Results for crystals that contain oxygen: elastic constant C44 and minimum optical phonon frequency

Below are calculated values of the elastic constant C44 and minimum optical phonon frequency for 7 crystals that contain oxygen. The method is MACE-MPA-0, and the program is MACE 0.3.16.

```
crystal     structure  C44 (GPa)  min. optical phonon at Γ (cm⁻¹)
MgAl4CdO8       F-43m        112                              159
LuNbSiGeO8      I-4m2         80                              120
Mg2Sc6O         Fm-3m         60                               74
Mg2GeO4         P-3m1         57                              122
YSb5O12          R-3m         37                               53
Li6PbO5          I4mm         32                             -168
Mg4SnO5          R-3m         27                              -73
```

Of all crystals in the table, MgAl4CdO8 has the highest minimum optical phonon frequency, at 159 cm⁻¹. The lowest minimum optical phonon frequency belongs to Li6PbO5, at -168 cm⁻¹. Most crystals with a higher elastic constant C44 also have a higher minimum optical phonon frequency. The rule is not strict. LuNbSiGeO8 and Mg2GeO4 go against this tendency. The elastic constant C44 of LuNbSiGeO8 is higher, 80 GPa against 57 GPa. Yet its minimum optical phonon frequency is lower, 120 cm⁻¹ against 122 cm⁻¹.

A negative entry in the table marks an imaginary phonon frequency. It indicates that the structure is unstable in this form.